## Crystals that contain molybdenum: density, formation energy and volume per atom

The following table holds calculated density, formation energy and volume per atom for 14 crystals that contain molybdenum. VASP was used with PBEsol for all of them.

```
crystal             density (g/cm³)  formation energy (eV/atom)  volume per atom (Å³)
MgCuMo2O8 (P2)                 5.28                     -1.9541                  10.7
Hf3Mo3CN5 (P2/m)              11.64                     -1.0734                  10.8
ZrHfMo4N6 (P-3m1)              9.81                     -0.9126                  10.4
MnMoS3 (P2_1/m)                4.87                     -0.7531                  16.8
MgMoN2 (P-6m2)                 6.22                     -0.6315                   9.9
ZrMoSi4 (Cmme)                 5.62                     -0.4992                  14.7
CoNiMoSi6 (P3m1)               5.17                     -0.3613                  13.6
Ni3Mo3SiGe2 (P-6)              9.06                     -0.3369                  13.0
WMoSi2Ge2 (P4mm)               9.45                     -0.3050                  14.1
Mo4SiGe7 (Pm)                  8.32                     -0.2709                  15.3
Ta3Mo5 (Pmmm)                 13.18                     -0.1187                  16.1
W2MoS8O (Cmmm)                 3.90                     -0.1089                  26.1
Zn3Mo (Cu3Au type)             8.78                     -0.0479                  13.8
Au4Mo (I4/m)                  17.72                      0.2505                  16.6
```

Au4Mo has the highest density, with 17.72 g/cm³. W2MoS8O has the lowest, with 3.90 g/cm³. Sort the crystals by density. The formation energy then follows no clear trend.